For 9 point defects in crystals that contain germanium, the gap between filled and empty levels and maximum atomic spin moment were calculated with vdW-DF-cx. The calculations were done in SIESTA. The table shows the results. The structures used here come from an earlier relaxation with r2SCAN.

```
crystal	crystal structure	defect	gap between filled and empty levels (eV)	max. spin moment of an atom (μB)
Ge	P6_3/mmc	Ni-doped, cell of 48 atoms	0.00	0.0
K2GeF6	P-3m1	K vacancy, cell of 26 atoms	0.00	0.1
SiGe	zinc blende	Na-doped, cell of 54 atoms	0.00	0.2
Ge3N4	P6_3/m	Li-doped, cell of 42 atoms	0.00	0.6
TiGeO4	I4_1/a	Nb-doped, cell of 24 atoms	0.00	0.3
MgGeO3	R-3	Au-doped, cell of 40 atoms	0.00	0.5
SiGe3O8	Cmmm	As-doped, cell of 24 atoms	0.27	0.5
Si3GeO8	Immm	Fe-doped, cell of 36 atoms	0.44	1.5
GeO2	P4_2/mnm	N-doped, cell of 24 atoms	0.62	0.7
```

The largest maximum atomic spin moment in the table belongs to Fe-doped Si3GeO8 (1.5 μB). The smallest maximum atomic spin moment belongs to Ni-doped Ge (0.0 μB). Most crystals with a larger gap between filled and empty levels also show a larger maximum atomic spin moment. This does not have to hold for every pair. One exception can be seen when As-doped SiGe3O8 is compared with Li-doped Ge3N4. As-doped SiGe3O8 has the larger gap between filled and empty levels, 0.27 eV against 0.00 eV. But its maximum atomic spin moment is smaller, 0.5 μB against 0.6 μB.